The table below lists the distance to the site's neighbours, change in volume per atom and maximum gap near the Fermi level of 11 point defects in crystals that contain sulfur, all calculated with GFN1-xTB in tblite.

\begin{tabular}{lrrrrr}
\hline
crystal & crystal structure & defect & mean distance to neighbours (Å) & change in volume (\%) & max. gap near the Fermi level (eV) \\
\hline
Mo2Se3S & P3m1 & Sb-doped, cell of 24 atoms & 2.8509 & -3.418 & 0.726 \\
MoS2 & P6\_3/mmc & Nb-doped, cell of 24 atoms & 2.4327 & -2.054 & 0.811 \\
WMoSe3S & Pmn2\_1 & 8.33\% P & 2.5025 & -1.929 & 0.649 \\
Mo4Se5S3 & P3m1 & As-doped, cell of 36 atoms & 2.6176 & -1.776 & 0.391 \\
Mo4Se3S5 & P3m1 & Ta-doped, cell of 36 atoms & 2.4505 & -1.454 & 0.487 \\
WMoS4 & P-3m1 & V-doped, cell of 48 atoms & 2.3660 & -1.141 & 0.450 \\
W3SeS5 & Cm & Nb-doped, cell of 27 atoms & 2.4439 & -1.079 & 1.339 \\
WMoSe2S2 & P-6m2 & 12.5\% As, +1.5\% biaxial strain in the (0001) plane & 2.5815 & -1.067 & 0.681 \\
W2MoS6 & Cm & Nb-doped, cell of 36 atoms & 2.4273 & -0.837 & 1.383 \\
Mo2SeS3 & R3m & Ga-doped, cell of 24 atoms & 2.4922 & 1.236 & 0.551 \\
WSeS & P-6m2 & Cl-doped, cell of 24 atoms & 2.6057 & 1.673 & 0.781 \\
\hline
\end{tabular}

If we sort the crystals by maximum gap near the Fermi level, the distance to the site's neighbours values come out in no recognisable order. Splitting the table helps here. The 6 crystals that contain tungsten average 0.881 eV in maximum gap near the Fermi level, while the rest average 0.593 eV.